**Films with (110) faces compared by band gap, electron affinity and ionisation energy**

Below are 14 films with (110) faces. Their band gap, electron affinity and ionisation energy were calculated using HSE06 as implemented in VASP 6.6.1. Before the calculations, the structures were relaxed using LDA.

```
crystal       crystal structure                     film  band gap (eV)  electron affinity (eV)  ionisation energy (eV)
GaSb(110)           zinc blende                    6.4 Å           0.29                   4.595                    4.88
CdO(110)            zinc blende                    3.5 Å           2.20                   4.322                    6.52
GaAs(110)                  Pa-3                   12.2 Å           0.76                   4.158                    4.92
InAlN2(110)               I-42d                    8.2 Å           2.13                   3.801                    5.93
TiO2(110)              I4_1/amd                    5.3 Å           4.46                   3.757                    8.21
InSb(110)                     –  14 Å, Sb at the surface           1.26                   3.622                    4.88
Ga2S3(110)                 Imm2                   13.7 Å           3.50                   3.610                    7.11
InCuTe2(110)              I-42d                    8.7 Å           1.56                   3.569                    5.13
AlP(110)            zinc blende                    3.8 Å           3.05                   3.508                    6.56
ZnSe(110)           zinc blende                   11.8 Å           3.02                   3.227                    6.24
ScInN2(110)              P4/mmm                   11.3 Å           1.03                   3.087                    4.12
CdTe(110)           zinc blende                    4.5 Å           2.80                   2.986                    5.78
LuYN2(110)               P4/mmm                    7.1 Å           1.23                   2.506                    3.73
ScAlN2(110)              P4/mmm                    8.5 Å           2.55                   1.613                    4.16
```

Crystals with a higher ionisation energy tend to have a larger band gap as well. Compare GaSb(110) and LuYN2(110): 4.88 eV against 3.73 eV for the ionisation energy, but 0.29 eV against 1.23 eV for the band gap, so the band gap of GaSb(110) is smaller despite its higher ionisation energy. At the top end, TiO2(110) reaches a band gap of 4.46 eV, and at the bottom end GaSb(110) has 0.29 eV.